For 12 point defects in crystals that contain sodium, the distance to the site's neighbours and change in volume per atom were calculated with MACE-MPA-0 using MACE, and the results are given below.

| crystal | crystal structure | defect | mean distance to neighbours (Å) | change in volume (%) |
|---|---|---|---|---|
| NaGaSi2O6 | C2/c | 12.5% Sb | 1.9559 | 5.3 |
| NaAuF4 | I4/mcm | Sn-doped, cell of 24 atoms | 1.9921 | -1.2 |
| NaScO2 | R-3m | Hf-doped, cell of 28 atoms | 2.1169 | 1.7 |
| NaRhO2 | R-3m | 14.3% Ca | 2.3780 | 0.1 |
| Na3N | P6/mmm | 12.5% O | 2.5400 | -0.4 |
| NaAlSi | P4/nmm | Zn-doped, cell of 24 atoms | 2.5933 | 0.5 |
| NaCdP | P6_3mc | In-doped, cell of 24 atoms | 2.6792 | -1.9 |
| NaSnP | Cmc2_1 | Ge-doped, +1% biaxial strain in the (10-10) plane, cell of 24 atoms | 2.8652 | 0.8 |
| Na2In3AgS6 | C2/m | Sb-doped, cell of 36 atoms | 2.9199 | 2.6 |
| Na4AsBr | I4/mmm | Te-doped, cell of 24 atoms | 3.0921 | 0.9 |
| NaCdSb | Pnma | 12.5% Te | 3.2657 | 1.1 |
| NaSn5 | P-42_1m | Sb-doped, cell of 24 atoms | 3.4290 | -0.1 |

At the upper end of the range of distance to the site's neighbours lies Sb-doped NaSn5 with 3.4290 Å. At the lower end lies NaGaSi2O6 with 12.5% Sb with 1.9559 Å. Within this set of crystals, the change in volume per atom cannot be inferred from the distance to the site's neighbours, since no clear connection between the two is present. When the table is divided into the 3 crystals that contain oxygen and the rest, mean values of the distance to the site's neighbours of 2.1503 Å and 2.8196 Å are found. Although the distance to the site's neighbours is almost equal for NaGaSi2O6 with 12.5% Sb and Sn-doped NaAuF4, at 1.9559 Å and 1.9921 Å, the change in volume per atom differs markedly: 5.3 % for NaGaSi2O6 with 12.5% Sb against -1.2 % for Sn-doped NaAuF4.